The values below are mean nearest-neighbour distance and surface energy of 9 films with (110) faces, computed with PET-MAD-S 1.6 as implemented in UPET 0.3.1.

| crystal | crystal structure | film | mean nearest-neighbour distance (Å) | surface energy (J/m²) |
|---|---|---|---|---|
| Cd2CuAuPb2(110) | F222 | 7.1 Å | 2.708 | 0.575 |
| SnSeS(110) | Imma | 5.3 Å | 2.490 | 0.331 |
| TiTaC2(110) | P4/mmm | 6.6 Å | 2.150 | 1.850 |
| AlN(110) | rock salt | 21.5 Å | 1.983 | 3.410 |
| CaGeN2(110) | I-42d | 3.8 Å | 1.900 | 1.414 |
| SnS2(110) | I-42d | 7.8 Å | 2.342 | 0.614 |
| ZrTi4N5(110) | I4/mmm | 8.5 Å | 2.056 | 1.242 |
| LiBi(110) | P4/mmm | 7.1 Å | 3.169 | 0.450 |
| GaBi(110) | zinc blende | 11.4 Å | 2.742 | 0.416 |

In this table, the surface energy tends to fall as the mean nearest-neighbour distance rises. The tendency does not hold for LiBi(110) and SnSeS(110). With 3.169 Å against 2.490 Å, LiBi(110) leads in mean nearest-neighbour distance, while its surface energy of 0.450 J/m² is higher than the 0.331 J/m² of SnSeS(110). The mean nearest-neighbour distance ranges from 1.900 Å for CaGeN2(110) to 3.169 Å for LiBi(110).